**Table of surface energy, mean nearest-neighbour distance and work function for films that contain aluminium**

Below are 10 films that contain aluminium. For each, the surface energy, mean nearest-neighbour distance and work function were calculated with PBEsol, using GPAW.

```
crystal         crystal structure    film  surface energy (J/m²)  mean nearest-neighbour distance (Å)  work function (eV)
TiTaAl2C4(010)               C2/m   4.6 Å                  3.080                                2.105                 4.6
Al3Ru2(110)                I4/mmm   6.5 Å                  2.228                                2.527                 4.6
NbAl3(100)                 I4/mmm   3.8 Å                  2.189                                2.640                 4.2
VAl(11-20)                WC type   6.8 Å                  2.147                                2.530                 4.1
TiAl6Ni(010)                 C2/m   5.9 Å                  1.495                                2.566                 4.4
Al3NiCuPt(110)               P4mm   8.4 Å                  1.314                                2.508                 4.7
SrAlGa(11-20)               P-6m2   6.6 Å                  1.039                                2.810                 3.5
Al5Ag(100)                   C2/m  14.0 Å                  0.969                                2.822                 4.1
LiAl3(111)             Cu3Au type   4.6 Å                  0.842                                2.816                 3.9
AlCd(10-10)                  R-3m   4.3 Å                  0.762                                2.837                 4.2
```

An inverse trend is visible. Crystals with a larger mean nearest-neighbour distance mostly show a lower surface energy. Not every pair follows this. NbAl3(100) has a mean nearest-neighbour distance of 2.640 Å, and Al3NiCuPt(110) one of 2.508 Å. The surface energy of NbAl3(100) is higher, however, at 2.189 J/m² compared with 1.314 J/m². Among these crystals, the mean nearest-neighbour distance of AlCd(10-10) is largest, namely 2.837 Å. That of TiTaAl2C4(010) is smallest, namely 2.105 Å.